### Results for crystals that contain tantalum: density, formation energy and mean nearest-neighbour distance

For 12 crystals that contain tantalum, density, formation energy and mean nearest-neighbour distance were calculated with PBE in SIESTA 5.4.2. The table sums up what came out. Keep in mind that the mean atomic mass is taken from the formula rather than calculated.

```
crystal               density (g/cm³)  mean atomic mass (u)  formation energy (eV/atom)  mean nearest-neighbour distance (Å)
TaVS5 (Cmmm)                    2.906                  56.0                     -0.4639                               2.2615
TaSbO5 (Pmmm)                   6.252                  54.7                     -1.8173                               1.9696
Ba2ScTaO6 (P4/mmm)              6.908                  59.7                     -3.2788                               2.1868
ZrTaSi2 (Pmmn)                  7.909                  82.1                     -0.4124                               2.6418
LaLuTa2O8 (P2)                  8.403                  67.0                     -3.2468                               2.0025
TaWSi2Ge2 (Cm)                 10.325                  94.4                     -0.1787                               2.6742
Ta3NbV2N6 (P3)                 10.364                  68.5                     -1.3101                               2.0367
TiTaCo2Rh2Ru2 (Pmmm)           11.448                  94.3                     -0.3272                               2.6609
Ta2CS (Amm2)                   11.514                 101.5                     -0.3461                               2.1902
Ta2NbCN2 (Imm2)                11.607                  82.5                     -1.0419                               2.1105
Ta5Al2C3 (R-3m)                11.914                  99.5                     -0.6090                               2.3279
Ta5NbC6 (P-6)                  12.039                  89.1                     -0.1841                               2.1705
```

The highest density in the table belongs to Ta5NbC6, at 12.039 g/cm³, and the lowest to TaVS5, at 2.906 g/cm³. Sorting by mean atomic mass mostly sorts by density as well: crystals with a higher mean atomic mass generally show a higher density. The trend breaks for TaWSi2Ge2 and Ta2NbCN2. With 94.4 u against 82.5 u, the mean atomic mass of TaWSi2Ge2 is higher, while its density of 10.325 g/cm³ is lower than the 11.607 g/cm³ of Ta2NbCN2. TaWSi2Ge2 has the heavier atoms, but Ta2NbCN2 is still denser. The atoms of TaWSi2Ge2 each take up 15.2 Å³, while those of Ta2NbCN2 take up 11.8 Å³. Ta2CS and Ta5NbC6 do not follow the trend either. The mean atomic mass of Ta2CS is higher (101.5 u versus 89.1 u), while its density is lower (11.514 g/cm³ versus 12.039 g/cm³ for Ta5NbC6). For Ta2CS, the larger volume per atom (14.6 Å³, versus 12.3 Å³ for Ta5NbC6) is what makes it less dense, even though its atoms are heavier on average. Close mean atomic mass values do not guarantee close density values. ZrTaSi2 and Ta2NbCN2 sit at 82.1 u and 82.5 u for mean atomic mass, but at 7.909 g/cm³ and 11.607 g/cm³ for density.

One caveat: not all of these crystals are known to be makeable, and calculations of this kind do not settle that. Some are paper-only.